## Calculated values of effective hole mass, refractive index and lattice parameter a for crystals with the rock-salt structure

I ran PBE+D3(BJ) calculations in Quantum ESPRESSO 7.5 for 6 crystals with the rock-salt structure, and the table gives the effective hole mass, refractive index and lattice parameter a that came out of them.

| crystal | hole mass (mₑ) | long-wavelength refractive index | a (Å) |
|---|---|---|---|
| NaH | 1.48 | 1.8 | 4.724 |
| MgO | 0.87 | 1.8 | 4.208 |
| MgS | 0.50 | 2.3 | 5.152 |
| CsF | 2.05 | 1.5 | 6.043 |
| NaI | 0.74 | 1.9 | 6.365 |
| CsI | 1.23 | 1.7 | 7.699 |

On the whole, the effective hole mass is smaller where the refractive index is higher, though not in every case. Compare NaH with CsI. Although NaH has the higher refractive index, 1.8 against 1.7, its effective hole mass of 1.48 mₑ is larger than that of CsI, 1.23 mₑ. I find the highest refractive index for MgS, 2.3, and the lowest for CsF, 1.5.